Values of density and minimum direct gap were computed with r2SCAN in VASP 6.6.1 for 9 crystals of four elements. They are listed below.

| crystal | density (g/cm³) | minimum direct gap (eV) |
|---|---|---|
| LaNbPb2O6 (Pmm2) | 7.061 | 2.369 |
| YGaIn4N6 (Cm) | 6.368 | 0.991 |
| Sr2TiSnO6 (I4/m) | 5.755 | 3.525 |
| Ga4SeC2S (I-4) | 5.230 | 1.779 |
| MgCd3TeSe3 (P3m1) | 5.031 | 1.176 |
| LiLaTi2O6 (P4/mmm) | 4.825 | 2.680 |
| VIn2PO8 (Amm2) | 4.732 | 3.685 |
| CsSnI2Br (Pmmm) | 4.391 | 1.900 |
| Y2ZnP2Br2 (R3m) | 4.002 | 0.549 |

With 7.061 g/cm³, LaNbPb2O6 has the highest density in the table, while Y2ZnP2Br2 has the lowest, 4.002 g/cm³. No clear relation between the minimum direct gap and the density can be seen in this table.